For 11 crystals of the NiAs type, the lattice parameter a and Fermi velocity were computed at the r2SCAN level in VASP and are listed here. The mean atomic mass needed no calculation beyond the formula.

| crystal | a (Å) | mean atomic mass (u) | mean Fermi velocity (×10⁵ m/s) |
|---|---|---|---|
| LaTe | 4.488 | 133.3 | 3.89 |
| RhBi | 4.131 | 155.9 | 6.67 |
| ZnTe | 4.056 | 96.5 | 4.96 |
| NbCu | 4.013 | 78.2 | 3.01 |
| CoBi | 4.010 | 134.0 | 4.72 |
| LiAu | 3.968 | 102.0 | 8.03 |
| CoSb | 3.845 | 90.3 | 5.46 |
| CoAs | 3.527 | 66.9 | 5.11 |
| NbAs | 3.410 | 83.9 | 3.17 |
| CoP | 3.345 | 45.0 | 5.38 |
| MoAs | 3.345 | 85.4 | 5.44 |

- The lattice parameter a rose steadily along CoP 3.345 Å, CoAs 3.527 Å, CoSb 3.845 Å, CoBi 4.010 Å, a series in which one element was replaced by the next one down its group.
- There was a general trend in the table for the lattice parameter a to be larger when the mean atomic mass was higher.
- CoSb and NbCu went against the tendency. The mean atomic mass was higher for CoSb (90.3 u) than for NbCu (78.2 u), while the lattice parameter a of CoSb (3.845 Å) was smaller than that of NbCu (4.013 Å).
- Another case that did not fit was MoAs compared with CoAs. With 85.4 u, MoAs had the higher mean atomic mass of the two (CoAs: 66.9 u). Its lattice parameter a, however, was smaller, with 3.345 Å for MoAs and 3.527 Å for CoAs.